**Calculated outward shift of the neighbours and maximum shift of a host atom of point defects in crystals that contain antimony**

The table lists the outward shift of the neighbours and maximum shift of a host atom of 10 point defects in crystals that contain antimony, calculated with r2SCAN in VASP 6.6.1.

| crystal | crystal structure | defect | mean outward shift of neighbours (Å) | max. shift of a host atom (Å) |
|---|---|---|---|---|
| AlGaInSb3 | P3m1 | Al vacancy, cell of 23 atoms | -0.502 | 2.047 |
| In2SbAs | P-4m2 | Sb vacancy, cell of 31 atoms | -0.468 | 0.675 |
| In5Sb2P3 | Cm | In vacancy (site 4 of 5), cell of 29 atoms | -0.429 | 1.174 |
| AlBSb2 | R3m | Sb vacancy (next to 3 Al and 1 B), cell of 27 atoms | -0.381 | 0.624 |
| Al3Sb2P | Imm2 | P-on-Sb antisite, cell of 30 atoms | -0.213 | 0.226 |
| Bi2Sb2Te5S | – | Sb-on-Te antisite (site 1 of 5), sheet, cell of 20 atoms | -0.159 | 0.514 |
| In6SbAs4P | Pm | In vacancy (next to 2 As and 2 P), cell of 23 atoms | -0.142 | 0.265 |
| Al3In2Sb3As2 | Cm | Al-on-In antisite (next to 1 As and 3 Sb), cell of 30 atoms | -0.131 | 0.134 |
| AlInSbP | P3m1 | P-on-Al antisite, cell of 36 atoms | 0.010 | 0.052 |
| TiSb2 | I4/mcm | Sb-on-Ti antisite, cell of 24 atoms | 0.107 | 0.173 |

In most cases, where the outward shift of the neighbours is larger, the maximum shift of a host atom is smaller. The In vacancy in In5Sb2P3 and the Sb vacancy in In2SbAs go against this tendency: the In vacancy in In5Sb2P3 has the larger outward shift of the neighbours of the two (-0.429 Å against -0.468 Å), yet its maximum shift of a host atom, 1.174 Å, is larger than that of the Sb vacancy in In2SbAs, 0.675 Å. No crystal here exceeds the Al vacancy in AlGaInSb3 in maximum shift of a host atom, and none falls below the P-on-Al antisite in AlInSbP.